## Crystals that contain carbon and their longitudinal speed of sound and density

Below are 6 crystals that contain carbon. We calculated their longitudinal speed of sound and density with SevenNet-l3i5, using SevenNet 0.13.0. No calculation is needed for the mean atomic mass. The formula gives it.

| crystal | longitudinal speed of sound (km/s) | mean atomic mass (u) | density (g/cm³) |
|---|---|---|---|
| GeCO4 (Cc) | 5.0 | 24.8 | 3.6 |
| TiTaC2 (P4/mmm) | 7.5 | 63.2 | 9.8 |
| Nb2GeC (P3m1) | 4.7 | 67.6 | 6.6 |
| TaNbC2 (Pmmn) | 7.0 | 74.5 | 10.9 |
| TaNbCN (C2) | 6.8 | 75.0 | 10.9 |
| Hf2CO (R-3m) | 4.8 | 96.2 | 12.8 |

Longitudinal speed of sound and mean atomic mass seem unrelated in this set of crystals. Neither follows the other in a clear way. Group the crystals by whether they contain tantalum. The 3 that do have a mean longitudinal speed of sound of 7.1 km/s. Those that do not have a mean of 4.8 km/s. Of all crystals in the table, TiTaC2 has the highest longitudinal speed of sound (7.5 km/s). Nb2GeC has the lowest longitudinal speed of sound (4.7 km/s).